**Crystals that contain silicon: elastic constant C33, elastic constant C44 and Young's modulus**

Listed are 11 crystals that contain silicon and their elastic constant C33, elastic constant C44 and Young's modulus. The calculations used PET-OMAD-S and were carried out in UPET.

| crystal | C33 (GPa) | C44 (GPa) | Young's modulus (GPa) |
|---|---|---|---|
| Hf2Si (I4/mcm) | 203.2 | 89.7 | 192 |
| Hf2SiC (R-3m) | 250.4 | 81.8 | 199 |
| Si2B13 (R-3m) | 273.1 | 75.2 | 224 |
| Si9Ge (I-4) | 133.6 | 61.5 | 125 |
| CaPd2Si2 (I4/mmm) | 179.4 | 54.7 | 112 |
| SiGe3 (P-4m2) | 110.4 | 53.0 | 106 |
| SiGe5 (I-4m2) | 107.2 | 52.3 | 105 |
| MoSiC2 (P6_3mc) | 436.3 | 49.4 | 203 |
| ZrPd4Si (P-6) | 180.2 | 47.3 | 106 |
| Pt6SiGeSn (P-6) | 212.8 | 42.1 | 66 |
| Si3Sn (R3m) | 131.5 | 30.3 | 89 |

As a rule here, the elastic constant C33 is higher in crystals whose Young's modulus is higher. Not every crystal fits. Si9Ge has the higher Young's modulus (125 GPa, against 66 GPa for Pt6SiGeSn) but the lower elastic constant C33 (133.6 GPa, against 212.8 GPa).